## Calculated mean nearest-neighbour distance and density, crystals of space group Cm that contain arsenic

For 8 crystals of space group Cm that contain arsenic, the mean nearest-neighbour distance and density were calculated with PBE in VASP 6.6.1 and collected in the table below. Mean atomic masses were taken from the formulas, not from the calculations.

```
crystal       mean nearest-neighbour distance (Å)  mean atomic mass (u)  density (g/cm³)
Ca4LiGaAs4                                 2.6875                 53.67             3.62
Al6SbAsP4                                  2.4132                 40.21             2.94
AlGaIn4As3P3                               2.5052                 72.81             4.66
InB5Sb5As                                  2.2750                 71.05             5.91
In6SbAsP4                                  2.6098                 84.12             4.90
Sn5SbAs6                                   2.7067                 97.07             6.13
Ga6SbAsP4                                  2.4125                 61.58             4.50
NbMoAs4                                    2.6047                 81.42             7.59
```

The highest density in the table belonged to NbMoAs4 (7.59 g/cm³), the lowest to Al6SbAsP4 (2.94 g/cm³). A higher density tended to go with a higher mean atomic mass in this table.

InB5Sb5As and AlGaIn4As3P3 did not fit this. The density of InB5Sb5As was higher (5.91 g/cm³ against 4.66 g/cm³), but its mean atomic mass, 71.05 u, was lower than the 72.81 u of AlGaIn4As3P3. The volume per atom of AlGaIn4As3P3 is 25.966 Å³, while that of InB5Sb5As is 19.971 Å³. This is why AlGaIn4As3P3 ends up less dense than InB5Sb5As, even though its atoms are heavier on average. The mean density was 4.25 g/cm³ for the 4 crystals that contain phosphorus and 5.81 g/cm³ for the rest. The series Al6SbAsP4 2.94 g/cm³, Ga6SbAsP4 4.50 g/cm³, In6SbAsP4 4.90 g/cm³ differed in only one element, taken from successive rows of one group, and its density increased step by step.

PBE usually gives volumes slightly larger than measured, and so densities slightly too low. Calculations of this kind do not show whether a crystal can be made, and some of the crystals here exist only on paper.